### Calculated mean nearest-neighbour distance, density and formation energy of crystals that contain antimony

For 11 crystals that contain antimony, the mean nearest-neighbour distance, density and formation energy were calculated with PBEsol. The calculations were performed with the unnamed plane-wave code, and the results are collected in the table.

| crystal | mean nearest-neighbour distance (Å) | density (g/cm³) | formation energy (eV/atom) |
|---|---|---|---|
| LaScSb (I4/mmm) | 3.11 | 6.1 | −0.9063 |
| KSnSb (P6_3mc) | 3.10 | 4.3 | −0.3311 |
| YScSb (P4/nmm) | 3.05 | 5.7 | −0.9396 |
| Cs2AgSbCl6 (Fm-3m) | 2.86 | 4.0 | −1.3555 |
| Na3AgSb4Se7S (Cm) | 2.80 | 5.3 | −0.5116 |
| ScPdSb (half-Heusler) | 2.72 | 7.3 | −1.0747 |
| AlGa2In2Sb5 (I-4m2) | 2.70 | 5.4 | −0.0880 |
| AlIn2Sb2As (Imm2) | 2.61 | 5.3 | −0.1327 |
| Ga2SbP (R3m) | 2.43 | 5.0 | −0.1839 |
| Ga5Sb2P3 (R3m) | 2.42 | 4.9 | −0.2185 |
| AlIn2Sb2N (P3m1) | 2.37 | 5.6 | 0.0836 |

The formation energy is highest for AlIn2Sb2N (0.0836 eV/atom) and lowest for Cs2AgSbCl6 (−1.3555 eV/atom). Where the mean nearest-neighbour distance is larger, the formation energy is mostly lower. This trend is not followed by KSnSb and ScPdSb. For KSnSb, the mean nearest-neighbour distance is 3.10 Å and the formation energy is −0.3311 eV/atom, while for ScPdSb they are 2.72 Å and −1.0747 eV/atom. Thus the mean nearest-neighbour distance of KSnSb is larger, but its formation energy is higher. The mean nearest-neighbour distance of ScPdSb is 2.72 Å, close to the 2.70 Å of AlGa2In2Sb5, whereas the formation energy is −1.0747 eV/atom for ScPdSb and −0.0880 eV/atom for AlGa2In2Sb5. The mean formation energy amounts to −0.0457 eV/atom for the 3 crystals that contain indium and to −0.6902 eV/atom for all other crystals in the table.